The table below lists the volume per atom, minimum optical phonon frequency, density of states near the Fermi level and maximum zone-centre phonon frequency without LO shift of 12 crystals that contain silver, all calculated with PBEsol in the unnamed code.

| crystal | structure | volume per atom (Å³) | min. optical phonon at Γ (cm⁻¹) | DOS within 0.2 eV of the Fermi level (states/eV per atom) | max. phonon at Γ, no LO shift (cm⁻¹) |
|---|---|---|---|---|---|
| InAgAu2Sn2 | Immm | 21.1 | 36 | 0.4 | 144 |
| AlNiAg2 | F-43m | 14.5 | 137 | 0.4 | 233 |
| TiCoAg2 | P4mm | 14.9 | 104 | 0.6 | 277 |
| Zr4AgAu | P4/mmm | 20.5 | 67 | 0.6 | 209 |
| ZnAgN | P6_3/mmc | 13.2 | 16 | 0.1 | 433 |
| Sr2AgPt | R3m | 33.7 | 64 | 0.6 | 174 |
| TiGa2Ag | P3m1 | 16.6 | 39 | 0.8 | 245 |
| AgPd2Sn | P-6m2 | 19.0 | 125 | 0.4 | 207 |
| CuAgRu2 | Pmmm | 13.9 | 96 | 1.3 | 239 |
| NiCuAg2Sn4 | C2/m | 19.8 | 56 | 0.4 | 213 |
| Li2CdAg | F-43m | 16.8 | 125 | 0.4 | 353 |
| InCu2Ag | P-6m2 | 17.3 | 87 | 0.3 | 270 |

On the whole, the maximum zone-centre phonon frequency without LO shift goes down as the volume per atom goes up: where the volume per atom is larger, the maximum zone-centre phonon frequency without LO shift is mostly lower. An example that does not fit is Li2CdAg, whose volume per atom of 16.8 Å³ is larger than the 13.9 Å³ of CuAgRu2, while its maximum zone-centre phonon frequency without LO shift, at 353 cm⁻¹, is higher than the 239 cm⁻¹ of CuAgRu2. Sr2AgPt has the largest volume per atom in the table, at 33.7 Å³. The smallest volume per atom belongs to ZnAgN, at 13.2 Å³.